Calculated Debye temperature, elastic constant C12, mean nearest-neighbour distance and elastic constant C13 for crystals that contain sulfur

Debye temperature, elastic constant C12, mean nearest-neighbour distance and elastic constant C13 of 6 crystals that contain sulfur, from PW91 calculations in SIESTA.

| crystal | elastic Debye temperature (K) | C12 (GPa) | mean nearest-neighbour distance (Å) | C13 (GPa) |
|---|---|---|---|---|
| Hg2SeS (R3m) | 145.41 | 43.4 | 2.625 | 39 |
| Cd3TeSeS (P3m1) | 170.35 | 38.5 | 2.656 | 33 |
| Cd2SeS (P3m1) | 184.32 | 47.8 | 2.590 | 41 |
| CdHgS2 (P3m1) | 188.73 | 57.8 | 2.558 | 47 |
| Cd2SeS (R3m) | 195.76 | 40.0 | 2.598 | 36 |
| Mg2SeS (R3m) | 294.48 | 38.7 | 2.516 | 32 |

Where mean nearest-neighbour distance is larger, Debye temperature is mostly lower. For Cd3TeSeS the mean nearest-neighbour distance is larger than for Hg2SeS (2.656 Å, 2.625 Å), but the Debye temperature is higher (170.35 K, 145.41 K). The largest mean nearest-neighbour distance belongs to Cd3TeSeS at 2.656 Å, the smallest mean nearest-neighbour distance to Mg2SeS at 2.516 Å.